Calculations with MACE-MPA-0 in MACE gave the density, elastic constant C11 and longitudinal speed of sound shown below for 20 crystals of space group R-3m.

```
crystal	density (g/cm³)	C11 (GPa)	longitudinal speed of sound (km/s)
CaLi4ZnSn2	3.86	64.5	3.3
Sc4VN5	4.62	420.0	9.5
KGaO2	4.66	182.3	6.2
NiRuSi4	5.24	172.1	5.8
NbAlN2	6.30	461.3	8.6
Ce2AsP	6.32	123.1	4.5
Ge5SnN8	6.51	388.8	7.5
Ti2Nb2MoC5	6.77	521.8	8.9
Zr4MoN5	7.40	375.6	7.1
Pb2SeS	7.60	74.7	3.2
Zn12WMo	7.77	224.8	5.2
Th2Zn17	8.31	155.6	4.3
Ga2Fe3Mo3	9.10	283.6	5.4
TaNb3C4	9.27	583.7	8.0
Co2NiPd	9.57	325.7	5.5
NbMo3	9.71	418.5	6.6
GaAuO2	9.81	180.6	4.5
Hf2Al3Ir	10.29	240.8	5.0
CuRu	10.39	354.7	5.5
AlRe3	16.69	480.1	5.0
```

Sc4VN5 has the highest longitudinal speed of sound in the table, 9.5 km/s, and Pb2SeS the lowest, 3.2 km/s. Most crystals with a higher longitudinal speed of sound also show a higher elastic constant C11. The tendency does not hold for KGaO2 and AlRe3. Although KGaO2 has the higher longitudinal speed of sound, 6.2 km/s against 5.0 km/s, its elastic constant C11 of 182.3 GPa is lower than the 480.1 GPa of AlRe3. Mean longitudinal speed of sound: 8.2 km/s for the 4 crystals that contain nitrogen, 5.4 km/s for the rest.